## Calculated minimum optical phonon frequency and elastic constant C11 of crystals that contain platinum

Below you will find 13 crystals that contain platinum, each with its minimum optical phonon frequency and elastic constant C11. These numbers were calculated, not measured: the method is EAM, and the program is LAMMPS.

```json
[
  {"crystal": "Al2Pt (antifluorite)", "min. optical phonon at Γ (cm⁻¹)": 214.78, "C11 (GPa)": 133},
  {"crystal": "Cu4Ag3Pt (R3m)", "min. optical phonon at Γ (cm⁻¹)": 29.02, "C11 (GPa)": 190},
  {"crystal": "Fe5Co6NiPt2 (P4mm)", "min. optical phonon at Γ (cm⁻¹)": 50.30, "C11 (GPa)": 245},
  {"crystal": "NiCu2Pt (R-3m)", "min. optical phonon at Γ (cm⁻¹)": 57.72, "C11 (GPa)": 246},
  {"crystal": "Ni9PdPt2 (P4/mmm)", "min. optical phonon at Γ (cm⁻¹)": 76.99, "C11 (GPa)": 249},
  {"crystal": "Fe5Ni2Pt3 (P4/mmm)", "min. optical phonon at Γ (cm⁻¹)": 48.81, "C11 (GPa)": 259},
  {"crystal": "Fe7Pd6Pt (P4/mmm)", "min. optical phonon at Γ (cm⁻¹)": 34.18, "C11 (GPa)": 275},
  {"crystal": "Fe6Pd5Pt (P4/mmm)", "min. optical phonon at Γ (cm⁻¹)": 39.29, "C11 (GPa)": 276},
  {"crystal": "Ni4Pt (R-3m)", "min. optical phonon at Γ (cm⁻¹)": 58.84, "C11 (GPa)": 290},
  {"crystal": "AuPt3 (Cu3Au type)", "min. optical phonon at Γ (cm⁻¹)": 85.78, "C11 (GPa)": 294},
  {"crystal": "NiAgPt2 (R-3m)", "min. optical phonon at Γ (cm⁻¹)": 46.82, "C11 (GPa)": 321},
  {"crystal": "Fe4CoPt5 (P4/mmm)", "min. optical phonon at Γ (cm⁻¹)": 41.04, "C11 (GPa)": 324},
  {"crystal": "FePd4Pt3 (I4/mmm)", "min. optical phonon at Γ (cm⁻¹)": 71.12, "C11 (GPa)": 363}
]
```

The minimum optical phonon frequency does not follow the elastic constant C11 in any clear way for these crystals.